# Distance to the site's neighbours, maximum gap near the Fermi level and change in volume per atom calculated for point defects in crystals that contain barium

Using VASP, the distance to the site's neighbours, maximum gap near the Fermi level and change in volume per atom of the 14 point defects in crystals that contain barium collected in this table were computed with LDA.

| crystal | crystal structure | defect | mean distance to neighbours (Å) | max. gap near the Fermi level (eV) | change in volume (%) |
|---|---|---|---|---|---|
| Ba2ScNbO6 | Fm-3m | La-doped, cell of 30 atoms | 2.80 | 2.808 | -1.03 |
| Ba3W2O9 | R-3c | K-doped, cell of 28 atoms | 2.92 | 3.475 | 0.22 |
| Ba2CaMoO6 | I4/m | 16.7% F | 2.21 | 2.377 | 2.17 |
| BaSrS2O6 | Pm | 12.5% Bi | 2.03 | 3.867 | 3.07 |
| BaY2O4 | spinel | Cs-doped, cell of 56 atoms | 2.61 | 3.263 | 0.76 |
| Ba2ZrSnO6 | P4/mmm | 25% In | 2.90 | 1.381 | -1.83 |
| BaCdAsF | P4/nmm | In-doped, cell of 32 atoms | 2.95 | 0.456 | 0.76 |
| BaSnO3 | cubic perovskite | Cl-doped, cell of 40 atoms | 2.37 | 0.911 | 4.48 |
| Ba3ZrHf2O9 | P4/mmm | Ga-doped, cell of 30 atoms | 2.01 | 3.270 | -1.74 |
| Ba2SrSn3O9 | P-3m1 | Cl-doped, cell of 30 atoms | 2.51 | 0.612 | 5.98 |
| BaZrO3 | cubic perovskite | Ta-doped, cell of 35 atoms | 2.00 | 3.052 | -1.06 |
| BaSrO2 | R-3m | Y-doped, cell of 28 atoms | 2.34 | 2.211 | -2.46 |
| BaTiO3 | Amm2 | Cs-doped, +1% biaxial strain in the (001) plane, cell of 30 atoms | 2.88 | 1.841 | 0.72 |
| BaCaCl2F2 | P4mm | 12.5% S | 3.33 | 3.733 | 0.33 |

Comparing the distance to the site's neighbours with the maximum gap near the Fermi level across the table reveals no systematic trend. At the upper end of the range of distance to the site's neighbours lies BaCaCl2F2 with 12.5% S with 3.33 Å, and at the lower end Ta-doped BaZrO3 with 2.00 Å. Close agreement in distance to the site's neighbours between K-doped Ba3W2O9 (2.92 Å) and In-doped BaCdAsF (2.95 Å) is not matched by their maximum gap near the Fermi level, which is 3.475 eV and 0.456 eV.